# Films with (110) faces: calculated electron affinity and ionisation energy

Calculations with optB86b-vdW, run in VASP, gave the electron affinity and ionisation energy of 8 films with (110) faces, which are listed in the table. The calculations started from crystal structures that had been relaxed with PBEsol.

```
crystal,crystal structure,film,electron affinity (eV),ionisation energy (eV)
BaTiS4(110),C2/c,12.7 Å,3.6,4.9
AlSb(110),zinc blende,4.4 Å,3.9,5.3
InCuTe2(110),I-42d,8.7 Å,4.1,4.9
TiNiGe(110),–,"8 Å, Ge at the surface",4.2,4.3
GeSe2(110),I-42d,8.2 Å,4.7,6.1
LiAsSe2(110),C2/m,10.9 Å,4.7,5.2
Be5Sn5Sb6As4(110),–,"11 Å, As at the surface",4.8,4.8
Be5Sn5Sb6P4(110),–,"11 Å, P at the surface",4.8,4.9
```

No clear connection between the electron affinity and the ionisation energy was found in this set.